Point defects in crystals that contain tin and their distance to the site's neighbours and change in volume per atom

This section reports the distance to the site's neighbours and change in volume per atom of 13 point defects in crystals that contain tin. The values were computed at the r2SCAN level using VASP.

| crystal | crystal structure | defect | mean distance to neighbours (Å) | change in volume (%) |
|---|---|---|---|---|
| Sc2SnS4 | P4/mmm | 12.5% N | 2.4209 | -7.44 |
| Si2Ge2SnC | P3m1 | 25% B, −2% biaxial strain in the (0001) plane | 1.5559 | -1.43 |
| Cu2ZnSnSe4 | I-42m | Re-doped, cell of 40 atoms | 2.3935 | -1.42 |
| CdSnP2 | I-42d | Ga-doped, cell of 40 atoms | 2.3775 | -1.31 |
| Si3Ge5Sn2 | Imm2 | 10% P | 2.3743 | -1.06 |
| BaSn5 | P6/mmm | 16.7% Sr | 3.6904 | -0.99 |
| CuAg2Sn | Pmmn | 12.5% In | 2.9001 | -0.31 |
| MnNi2Sn | Heusler | 25% In | 2.6288 | 0.03 |
| SiGe5Sn2 | P3m1 | 12.5% Sb | 2.6654 | 0.61 |
| MgCu4Sn | F-43m | Pb-doped, cell of 24 atoms | 2.9634 | 0.90 |
| Ge2SnTe2Se | P3m1 | Sb-doped, cell of 24 atoms | 2.9405 | 1.82 |
| Pd2Pt2GeSn | Pmmm | 12.5% In | 2.8039 | 1.88 |
| SnPb2Se3 | P-3m1 | I-doped, cell of 24 atoms | 3.2953 | 2.50 |

The distance to the site's neighbours ranges from 1.5559 Å for Si2Ge2SnC with 25% B to 3.6904 Å for BaSn5 with 16.7% Sr. The change in volume per atom and the distance to the site's neighbours tend to increase together. The tendency does not hold for Pd2Pt2GeSn with 12.5% In and BaSn5 with 16.7% Sr. Of the two, Pd2Pt2GeSn with 12.5% In has the larger change in volume per atom, at 1.88 % compared with -0.99 %. Its distance to the site's neighbours, however, is smaller: 2.8039 Å compared with 3.6904 Å. Si3Ge5Sn2 with 10% P and Sc2SnS4 with 12.5% N form a second exception. Si3Ge5Sn2 with 10% P has the larger change in volume per atom of the two, at -1.06 % against -7.44 %. Its distance to the site's neighbours, however, is smaller than that of Sc2SnS4 with 12.5% N, at 2.3743 Å against 2.4209 Å. A mean distance to the site's neighbours of 2.1985 Å is found for the 3 crystals that contain silicon. The rest of the table gives a mean of 2.8414 Å.